## Band gap and surface energy in films that contain phosphorus

This table covers 10 films that contain phosphorus. Its columns give the band gap and surface energy. The numbers come from PBEsol calculations run in Quantum ESPRESSO 7.5.

| crystal | crystal structure | film | band gap (eV) | surface energy (J/m²) |
|---|---|---|---|---|
| Al2GaIn2P5(010) | Cm | 6.0 Å | 0.531 | 0.88 |
| ZnSiP2(11-20) | R3m | 7.5 Å | 0.515 | 0.69 |
| Al2B2PN3(010) | Cm | 6.7 Å | 1.637 | 1.05 |
| Ga2PN(100) | Pmn2_1 | 3.5 Å | 2.612 | 0.52 |
| Al2Ga2InP5(100) | I-4m2 | 5.9 Å | 0.155 | 0.93 |
| Al4InP5(11-20) | R3m | 7.8 Å | 1.288 | 0.88 |
| ScPO4(110) | I4_1/amd | 7.0 Å | 4.191 | 0.90 |
| Ni2AsP(11-20) | P-6m2 | 5.2 Å | 0.000 | 1.12 |
| SiP2(001) | Pa-3 | 5.7 Å | 0.000 | 0.66 |
| AlP(11-20) | wurtzite | 7.7 Å | 1.795 | 0.90 |

Let us start with the surface energy. Ni2AsP(11-20) has the highest surface energy in the table, at 1.12 J/m². Ga2PN(100) has the lowest, at 0.52 J/m². We looked for a connection between the band gap and the surface energy. In this table, none is clearly visible.